## Formation energy, density and Fermi velocity in crystals that contain nitrogen

This table covers 12 crystals that contain nitrogen. Its columns give the formation energy, density and Fermi velocity. The numbers come from MS2 calculations run in VASP 6.6.1. The mean atomic mass was not computed by the program. It is simply worked out from the formula.

| crystal | structure | formation energy (eV/atom) | density (g/cm³) | mean Fermi velocity (×10⁵ m/s) | mean atomic mass (u) |
|---|---|---|---|---|---|
| GaInSbN | Pmm2 | 0.09 | 6.5 | 7.74 | 80.1 |
| TiNbN2 | P-6m2 | -1.39 | 6.8 | 2.42 | 42.2 |
| ZrNbCN | P4/mmm | -1.03 | 7.4 | 7.86 | 52.5 |
| NbCrN2 | P-6m2 | -0.72 | 7.5 | 1.86 | 43.2 |
| ZrMoN2 | P4/mmm | -0.98 | 8.1 | 4.99 | 53.8 |
| MoN | WC type | -0.32 | 9.1 | 6.44 | 55.0 |
| HfN | wurtzite | -1.33 | 11.1 | 4.27 | 96.2 |
| Hf2SN | Pmm2 | -1.42 | 11.7 | 3.75 | 100.8 |
| Hf2TeN | Pmm2 | -0.78 | 12.0 | 3.82 | 124.6 |
| Hf2SeN | Pmm2 | -1.18 | 12.1 | 3.78 | 112.5 |
| HfN | rock salt | -1.85 | 14.1 | 11.07 | 96.2 |
| HfTaCN | P4/mmm | -1.17 | 14.3 | 9.17 | 96.4 |

The mean atomic mass and the density tend to move together. Where the mean atomic mass is higher, the density is usually higher too. A few crystals may not follow this. Not every crystal follows this trend. Compare GaInSbN with NbCrN2. GaInSbN has the higher mean atomic mass of the two, 80.1 u against 43.2 u. Yet its density is lower, 6.5 g/cm³ against 7.5 g/cm³. Compare GaInSbN with NbCrN2. The crystal GaInSbN has heavier atoms. Yet GaInSbN is less dense. This is because its atoms take up more room, at 20.56 Å³ compared with 9.56 Å³. Since density is mean atomic mass divided by volume per atom, this fully explains the result. Likewise, Hf2TeN and HfTaCN do not fit the tendency. The mean atomic mass of Hf2TeN, 124.6 u, is higher than the 96.4 u of HfTaCN. Even so, Hf2TeN has the lower density. Its value is 12.0 g/cm³, while HfTaCN has 14.3 g/cm³. Why is Hf2TeN less dense than HfTaCN? Its atoms are heavier, so that is not the answer. The answer is space. Each atom of Hf2TeN has 17.26 Å³, while each atom of HfTaCN has 11.20 Å³. Density is mean atomic mass over volume per atom, and here the volume wins.